**Crystals of space group Ima2: calculated volume per atom and density**

For 7 crystals of space group Ima2, we calculated the volume per atom and density using SevenNet-l3i5 as implemented in SevenNet, and the results are collected here. We list the mean atomic mass for reference. It follows from the formula.

| crystal | volume per atom (Å³) | density (g/cm³) | mean atomic mass (u) |
|---|---|---|---|
| GeSnN2 | 14.6 | 6.2 | 55 |
| Al2AsP | 22.0 | 3.0 | 40 |
| Ba2In2O5 | 17.7 | 6.1 | 65 |
| Sr2In2O5 | 16.2 | 5.5 | 54 |
| LiGaSe2 | 24.0 | 4.1 | 59 |
| GeO2 | 20.1 | 2.9 | 35 |
| Ca2In2O5 | 14.7 | 4.9 | 43 |

The volume per atom and the density broadly move in opposite directions: where the volume per atom is larger, the density is mostly lower. An exception appears for Ba2In2O5 and Ca2In2O5, where Ba2In2O5 has the larger volume per atom (17.7 Å³ against 14.7 Å³) but a higher density (6.1 g/cm³ against 4.9 g/cm³). The higher density of Ba2In2O5 compared with Ca2In2O5 follows from its mean atomic mass of 65 u against 43 u, which outweighs its larger volume per atom. LiGaSe2 and GeO2 do not follow the tendency either, since LiGaSe2 has the larger volume per atom (24.0 Å³ vs. 20.1 Å³) while its density is higher than that of GeO2 (4.1 g/cm³ vs. 2.9 g/cm³). Density is mean atomic mass over volume per atom, so the heavier atoms of LiGaSe2 (59 u against 35 u for GeO2) make it the denser crystal despite its larger volume per atom. Replacing one element by its heavier group neighbours raises the density each time: Ca2In2O5 4.9 g/cm³, Sr2In2O5 5.5 g/cm³, Ba2In2O5 6.1 g/cm³. The density is highest for GeSnN2 (6.2 g/cm³) and lowest for GeO2 (2.9 g/cm³).